We worked through 7 crystals of space group I4/mmm that contain nitrogen in GPAW 26.7.0, computing the band gap, volume per atom and density of each with r2SCAN, and the results went into the table below.

| crystal | band gap (eV) | volume per atom (Å³) | density (g/cm³) |
|---|---|---|---|
| Li2CN2 | 4.05 | 11.769 | 1.52 |
| Li2SiN2 | 1.14 | 13.971 | 1.66 |
| Li2GeN2 | 1.43 | 14.773 | 2.57 |
| Sr2MgN2 | 0.00 | 20.209 | 3.74 |
| Sc2AlN3 | 0.70 | 10.512 | 4.18 |
| Ba2CdN2 | 0.56 | 24.242 | 5.69 |
| Nb4N3 | 0.00 | 11.848 | 8.28 |

For Li2CN2 4.05 eV, Li2SiN2 1.14 eV, Li2GeN2 1.43 eV, the band gap neither rose nor fell at every step as the element moved down its group. On the whole, band gap and density pulled in opposite directions here. Where the band gap was larger, the density was mostly lower. Take Ba2CdN2 and Sr2MgN2. Ba2CdN2 had a larger band gap (0.56 eV vs. 0.00 eV) but a higher density (5.69 g/cm³ vs. 3.74 g/cm³), which went against the trend. Averaged over the 3 crystals that contain lithium, the band gap came to 2.21 eV, and over the rest to 0.32 eV.